# Calculated mean nearest-neighbour distance and formation energy, crystals of space group Fd-3m that contain indium

We calculate mean nearest-neighbour distance and formation energy for 8 crystals of space group Fd-3m that contain indium with MACE-MPA-0, running MACE, and list the results below. The mean atomic mass is not a calculated result. It follows directly from the formula.

```
crystal   mean nearest-neighbour distance (Å)  formation energy (eV/atom)  mean atomic mass (u)
InSn                                     3.38                       0.021                   117
In2CO                                    2.38                       0.021                    64
NaIn                                     3.23                      -0.145                    69
LiIn                                     2.98                      -0.266                    61
In3Te4                                   2.92                      -0.298                   122
LiInTe2                                  3.02                      -0.546                    94
In3O4                                    2.24                      -1.579                    58
In2Ge2O7                                 1.97                      -1.765                    44
```

We see a general tendency for a higher mean atomic mass to go with a larger mean nearest-neighbour distance. Compare In3Te4 with NaIn: the mean atomic mass of In3Te4 is higher (122 u against 69 u), and still its mean nearest-neighbour distance is smaller, at 2.92 Å against 3.23 Å. The mean nearest-neighbour distance is largest for InSn (3.38 Å) and smallest for In2Ge2O7 (1.97 Å).